Runs with PBE+D3(BJ) in GPAW give the formation energies of 13 crystals that contain antimony shown below. The atomic mass column needs no calculation. Each value derives from the formula.

\begin{tabular}{lrrr}
\hline
crystal & structure & formation energy (eV/atom) & mean atomic mass (u) \\
\hline
Cu2BiSbTe4 & P2\_1/m & -0.043 & 121 \\
Sb4As4Te6Se5S & P-1 & -0.116 & 99 \\
Sb2Te2S & C2/m & -0.182 & 106 \\
Bi4Sb2Te9 & C2/m & -0.189 & 149 \\
InBi2SbTe6 & Cm & -0.196 & 142 \\
Sb2TeSeS & Pm & -0.220 & 96 \\
Sb8Te5S7 & Pm & -0.237 & 92 \\
TaSbAs2Cl2 & P3m1 & -0.252 & 87 \\
VSbSe4 & P3m1 & -0.334 & 81 \\
AgSbO2 & P4mm & -0.658 & 65 \\
VSbI4Cl4 & Pmmm & -0.809 & 82 \\
BiSbCl8 & Immm & -0.822 & 61 \\
VSbO4 & P-6m2 & -1.142 & 39 \\
\hline
\end{tabular}

Sorting by formation energy roughly sorts by mean atomic mass too: the higher the formation energy, the higher the mean atomic mass, on the whole. Exceptions exist, among them Sb4As4Te6Se5S and InBi2SbTe6. The formation energy of Sb4As4Te6Se5S is higher (-0.116 eV/atom versus -0.196 eV/atom), while its mean atomic mass is lower (99 u versus 142 u). Cu2BiSbTe4 and Bi4Sb2Te9 likewise go against the tendency. The formation energy of Cu2BiSbTe4 is higher (-0.043 eV/atom against -0.189 eV/atom), while its mean atomic mass is lower (121 u against 149 u for Bi4Sb2Te9). The formation energy is highest for Cu2BiSbTe4, at -0.043 eV/atom, and lowest for VSbO4, at -1.142 eV/atom. Of the crystals listed, 7 contain tellurium. Their mean formation energy is -0.169 eV/atom, that of the others -0.669 eV/atom.